**Films with (10-10) faces compared by density of states near the Fermi level and work function**

Calculated values of density of states near the Fermi level and work function for 7 films with (10-10) faces are collected in the table. The calculations used LDA in SIESTA. All structures come from an earlier relaxation with r2SCAN, a different method.

```
crystal         crystal structure    film  DOS within 0.2 eV of the Fermi level (states/eV per atom)  work function (eV)
BaMg2(10-10)             P6_3/mmc   5.7 Å                                                        0.8               1.209
CaGa2(10-10)             P6_3/mmc   3.8 Å                                                        0.6               3.175
Sc2Al(10-10)             P6_3/mmc  12.6 Å                                                        1.1               3.320
MgZn2(10-10)             P6_3/mmc   4.5 Å                                                        0.3               3.357
Hf2TiC3(10-10)              P-3m1   5.5 Å                                                        0.5               3.783
CoCuSn2(10-10)              P-3m1   3.4 Å                                                        1.4               4.486
NiSe(10-10)             NiAs type   9.5 Å                                                        0.7               5.161
```

At the top of the range, CoCuSn2(10-10) reaches a density of states near the Fermi level of 1.4 states/eV per atom. At the bottom stands MgZn2(10-10) with 0.3 states/eV per atom. No clear link between the density of states near the Fermi level and the work function can be seen here.